### Results for crystals of space group Fm-3m: minimum direct gaps

Below are calculated minimum direct gaps for 9 crystals of space group Fm-3m. The values come from HSEsol calculations run in VASP. Before these calculations, all structures were relaxed with PBEsol. Mean atomic masses are taken from the chemical formula, not calculated.

```
crystal	mean atomic mass (u)	minimum direct gap (eV)
Cs2PdCl6	64.99	2.60
Sr2ZrSnO6	48.12	5.81
Cs2PdBr6	94.63	1.57
SrTi2PbO6	48.65	3.35
K2SiF6	24.47	9.75
Cs2LaAgCl6	72.53	5.37
Sr2HfSnO6	56.84	5.67
Sr2TiSnO6	43.78	4.80
KLaHf2O6	63.10	4.55
```

- Crystals with a higher mean atomic mass tend to have a smaller minimum direct gap.
- Compare Cs2LaAgCl6 and SrTi2PbO6: mean atomic mass 72.53 u and 48.65 u, minimum direct gap 5.37 eV and 3.35 eV. Despite the higher mean atomic mass, Cs2LaAgCl6 has the larger minimum direct gap.
- The mean minimum direct gap is 3.18 eV for the 3 crystals that contain caesium and 5.66 eV for all others.